### Gap between filled and empty levels and maximum atomic spin moment of point defects in crystals that contain tantalum

This page collects calculated gap between filled and empty levels and maximum atomic spin moment for 9 point defects in crystals that contain tantalum. The calculations were carried out in GPAW 26.7.0 at the HSE06@PBE level. All structures had been relaxed beforehand, with r2SCAN.

```
crystal    crystal structure                                      defect  gap between filled and empty levels (eV)  max. spin moment of an atom (μB)
K2TaSbO6              P4/mmm                                     3.33% N                                     1.711                             0.266
LaYTa2O8                  C2  Ta vacancy (site 1 of 2), cell of 23 atoms                                     2.173                             0.271
TaAlO4                  Pbcn                Ta vacancy, cell of 47 atoms                                     1.424                             0.653
LiTaO3                   R3c                                     8.33% N                                     1.498                             0.267
Y2TaNbO8                  C2                  Hf-doped, cell of 24 atoms                                     1.462                             0.650
YTaO4                   P2/c                                     12.5% N                                     1.988                             0.261
Lu2TaNbO8                 P2  Lu vacancy (site 2 of 2), cell of 23 atoms                                     1.430                             0.310
Ta3NbN4O4                 Cm                                     12.5% C                                     0.629                             0.167
TaNbAl2O8                 Cm                                     6.25% P                                     1.660                             0.254
```

No clear relation between gap between filled and empty levels and maximum atomic spin moment is seen in this table. The gap between filled and empty levels of the Ta vacancy in TaAlO4, 1.424 eV, is close to that of the Lu vacancy in Lu2TaNbO8, 1.430 eV. The maximum atomic spin moment, however, is 0.653 μB for the Ta vacancy in TaAlO4 and 0.310 μB for the Lu vacancy in Lu2TaNbO8.